# Work function and surface energy of films that contain silicon

Below are work function and surface energy of 16 films that contain silicon. The values come from PBE calculations run in the unnamed code.

| crystal | crystal structure | film | work function (eV) | surface energy (J/m²) |
|---|---|---|---|---|
| BaSrSi4(110) | C222_1 | 6.7 Å | 3.32 | 0.80 |
| Pt2Si3(0001) | P6_3/mmc | 18.1 Å | 4.32 | 1.11 |
| CoIrSiGe(100) | P2_1 | 4.7 Å | 4.64 | 1.15 |
| Pd2SiGe(010) | Pmc2_1 | 18.8 Å | 4.30 | 1.43 |
| NiPdSi2(010) | P2_1/m | 3.4 Å | 4.59 | 1.44 |
| ZrSi2(001) | Cmcm | 3.7 Å | 4.18 | 1.55 |
| TiSiGe(001) | C2/c | 6.5 Å | 3.93 | 1.69 |
| TiVSi4(010) | Amm2 | 7.0 Å | 4.50 | 1.76 |
| TiSi2(010) | Immm | 5.1 Å | 4.27 | 1.83 |
| TiSi(010) | Pnma | 3.6 Å | 4.28 | 1.94 |
| WSi2(0001) | P6_422 | 4.4 Å | 4.44 | 2.07 |
| TiV4Si3(101) | I4/mcm | 6.3 Å | 4.03 | 2.09 |
| TiPtSi(010) | Pnma | 5.7 Å | 4.57 | 2.22 |
| WMoSi4(100) | C2/m | 8.1 Å | 4.54 | 2.28 |
| Zr3VRu3Si2(10-10) | P-62m | 22.9 Å | 3.47 | 2.54 |
| Ti3Co2NiSi3(110) | Amm2 | 5.2 Å | 4.06 | 2.54 |

In this set, work function does not follow surface energy in any clear way.